## Crystals of space group Cmcm that contain fluorine compared by volume per atom and lattice parameter c

The volume per atom and lattice parameter c listed here for 9 crystals of space group Cmcm that contain fluorine are calculated values (PBE, VASP).

```
crystal,volume per atom (Å³),c (Å)
Cd2SnF6,14.8,5.605
Fe2OF3,12.1,6.175
Na3HfF8,16.1,7.109
LiMgF3,10.2,7.343
AgBF4,14.5,7.348
NaFeF3,12.2,7.472
LiZnF3,10.8,7.504
NaCrF3,12.7,7.639
CaLiF3,13.2,8.130
```

No crystal in the table exceeds Na3HfF8 in volume per atom (16.1 Å³), and none falls below LiMgF3 (10.2 Å³). No consistent trend links lattice parameter c and volume per atom in these data.

With almost equal lattice parameters c, 7.343 Å for LiMgF3 and 7.348 Å for AgBF4, the two crystals still differ clearly in volume per atom: 10.2 Å³ against 14.5 Å³. If the table is split, the 3 crystals that contain lithium come to a mean volume per atom of 11.4 Å³, the rest to 13.7 Å³. PBE tends to overestimate volumes slightly. The densities are therefore slightly below measured ones.